# A computational survey of density, formation energy and lattice parameter a in crystals of space group P3m1 that contain arsenic

The table lists the density, formation energy and lattice parameter a of 6 crystals of space group P3m1 that contain arsenic, calculated at the PBE+D3 level with CP2K 2026.2.

<table>
<tr><th>crystal</th><th>density (g/cm³)</th><th>formation energy (eV/atom)</th><th>a (Å)</th></tr>
<tr><td>AlSbAsP</td><td>3.88</td><td>-0.1044</td><td>3.9117</td></tr>
<tr><td>In2SbAs</td><td>5.44</td><td>-0.1589</td><td>4.5023</td></tr>
<tr><td>Ga2InSbAs2</td><td>5.29</td><td>-0.1925</td><td>4.2511</td></tr>
<tr><td>Al2SbAs</td><td>3.94</td><td>-0.2924</td><td>4.1978</td></tr>
<tr><td>AlGaSbAs</td><td>4.57</td><td>-0.2410</td><td>4.2103</td></tr>
<tr><td>Ga2SbAs</td><td>5.25</td><td>-0.2260</td><td>4.2058</td></tr>
</table>

The density generally follows the lattice parameter a, being higher in crystals whose lattice parameter a is larger. A counterexample is given by AlGaSbAs and Ga2SbAs. With a lattice parameter a of 4.2103 Å, AlGaSbAs exceeds Ga2SbAs (4.2058 Å) in this respect, but its density, 4.57 g/cm³, is lower than the 5.25 g/cm³ found for Ga2SbAs.

Of all entries, In2SbAs shows the largest lattice parameter a, 4.5023 Å, whereas the lattice parameter a of AlSbAsP, 3.9117 Å, is the smallest. The 3 crystals that contain aluminium have a mean lattice parameter a of 4.1066 Å, compared with 4.3197 Å for the remaining entries.